## Calculated minimum direct gap, elastic constant C12, Poisson's ratio and shear modulus of crystals of four elements

The table lists the minimum direct gap, elastic constant C12, Poisson's ratio and shear modulus of 10 crystals of four elements, calculated with r2SCAN in the unnamed plane-wave code.

```
crystal	structure	minimum direct gap (eV)	C12 (GPa)	Poisson's ratio	shear modulus (GPa)
Y2Sc5GaN8	P4/mmm	0.57	98.3	0.213	139.9
KLaZr2O6	P4/mmm	3.82	73.2	0.275	89.3
Al2GaAs2P	P3m1	1.87	48.1	0.248	48.1
Be3CdSeS3	R3m	1.46	43.0	0.270	42.2
La4CdS6O	P6_3mc	2.83	56.8	0.313	31.4
LiGa3As2Se2	P-4m2	1.23	16.0	0.264	29.4
Mg2Zn2SeS3	P3m1	2.45	51.3	0.326	25.6
MgZnCdTe3	P3m1	1.55	29.4	0.327	16.2
Cs2GePbI6	Fm-3m	1.15	6.4	0.275	9.8
Cs2ScInBr6	Fm-3m	2.44	6.9	0.335	6.5
```

The highest Poisson's ratio in the table belongs to Cs2ScInBr6, the lowest Poisson's ratio to Y2Sc5GaN8. Crystals with a higher shear modulus tend to have a lower Poisson's ratio, though not without exception.

Compare KLaZr2O6 and LiGa3As2Se2: the first has the higher shear modulus, 89.3 GPa against 29.4 GPa, but its Poisson's ratio is higher, 0.275 against 0.264. The mean Poisson's ratio is 0.242 for the 3 crystals that contain gallium and 0.303 for the others.